Calculated bulk modulus and volume per atom of crystals that contain lithium

The table below lists the bulk modulus and volume per atom of 9 crystals that contain lithium, as calculated with r2SCAN in the unnamed code. Unlike the other columns, the mean atomic mass derives from the chemical formula alone.

| crystal | mean atomic mass (u) | bulk modulus (GPa) | volume per atom (Å³) |
|---|---|---|---|
| LiNbO3 (R-3) | 29.6 | 90.56 | 11.137 |
| LiReO4 (Fd-3m) | 42.9 | 41.19 | 13.594 |
| Li2PtO2 (Immm) | 48.2 | 102.62 | 10.442 |
| CaLi2Ag3 (P-3m1) | 62.9 | 41.34 | 19.650 |
| LiCoIrSi (R-3m) | 71.5 | 217.07 | 11.050 |
| LiIn2TlC2 (P-6m2) | 77.5 | 36.21 | 18.348 |
| Li2CdSiTe4 (I-4) | 83.1 | 27.64 | 31.147 |
| LiPd2Sn (Heusler) | 84.6 | 119.17 | 15.590 |
| LiHg (CsCl type) | 103.8 | 35.74 | 17.886 |

The highest bulk modulus in the table belongs to LiCoIrSi (217.07 GPa). The lowest belongs to Li2CdSiTe4 (27.64 GPa). A tendency is apparent: where the volume per atom is larger, the bulk modulus is usually lower. One exception is CaLi2Ag3, compared with LiHg. Although the volume per atom of CaLi2Ag3 is larger (19.650 Å³ against 17.886 Å³), its bulk modulus (41.34 GPa) is higher than that of LiHg (35.74 GPa). Another case of this kind is found in LiPd2Sn and LiNbO3. The volume per atom of LiPd2Sn, 15.590 Å³, is larger than that of LiNbO3, 11.137 Å³. Nevertheless, the bulk modulus of LiPd2Sn (119.17 GPa) is higher than that of LiNbO3 (90.56 GPa).